# Calculated formation energy, density and volume per atom of crystals that contain titanium

The table lists the formation energy, density and volume per atom of 10 crystals that contain titanium, calculated with r2SCAN in the unnamed code. Unlike the other columns, the mean atomic mass is fixed by the formula alone.

```
crystal   structure  formation energy (eV/atom)  density (g/cm³)  mean atomic mass (u)  volume per atom (Å³)
TiSiC2       P6_3mc                     −0.2565             3.55                  25.0                11.678
Ti2Al5Ru     P4/mmm                     −0.3861             4.52                  41.5                15.239
HfTiSi4        C2/m                     −0.5404             6.15                  56.4                15.232
Ti2VSi2      P4/mbm                     −0.7494             4.67                  40.6                14.431
Ti2BC        P2_1/m                     −0.8788             4.67                  29.6                10.529
Ti2N          P-31m                     −1.4027             4.99                  36.6                12.175
Ti3InN2    P6_3/mmc                     −1.4521             6.26                  47.7                12.671
TiN        P6_3/mmc                     −1.8391             4.62                  30.9                11.124
TiVO4         I-4m2                     −2.9251             4.08                  27.1                11.046
Ti2AlO5        Cmcm                     −3.2474             3.90                  25.3                10.776
```

The volume per atom ranges from 10.529 Å³ for Ti2BC to 15.239 Å³ for Ti2Al5Ru. Crystals with a larger volume per atom mostly have a higher mean atomic mass as well. One exception is TiSiC2 against Ti2BC: TiSiC2 has the larger volume per atom (11.678 Å³ against 10.529 Å³), yet its mean atomic mass is lower (25.0 u against 29.6 u). With a volume per atom of 15.239 Å³ for Ti2Al5Ru and 15.232 Å³ for HfTiSi4, the two are almost equal in volume per atom. Their mean atomic mass, at 41.5 u and 56.4 u, is not. Averaged over the 3 crystals that contain silicon, the volume per atom is 13.780 Å³. Over the remaining crystals it is 11.937 Å³.